The table lists formation energy and Fermi velocity for 8 crystals that contain niobium. I calculated every value with r2SCAN, running GPAW.

| crystal | structure | formation energy (eV/atom) | mean Fermi velocity (×10⁵ m/s) |
|---|---|---|---|
| NbCrN2 | P-6m2 | -0.757 | 2.02 |
| TiNbN2 | P-6m2 | -1.454 | 2.35 |
| ZrNbAu2 | Amm2 | -0.236 | 2.89 |
| NbSiC2 | R3m | 0.024 | 3.35 |
| TaNbAsP | Imm2 | -0.896 | 3.38 |
| HfNbGe2 | R-3m | -0.426 | 4.14 |
| NbRh | Pmma | -0.434 | 4.21 |
| ZrNbC2 | R-3m | -0.914 | 6.57 |

NbSiC2 has the highest formation energy in the table, at 0.024 eV/atom, and TiNbN2 the lowest, at -1.454 eV/atom. As far as this table goes, knowing the Fermi velocity tells you little about the formation energy. NbSiC2 and TaNbAsP have nearly the same Fermi velocity (3.35 ×10⁵ m/s and 3.38 ×10⁵ m/s), but clearly different values of the formation energy: 0.024 eV/atom against -0.896 eV/atom.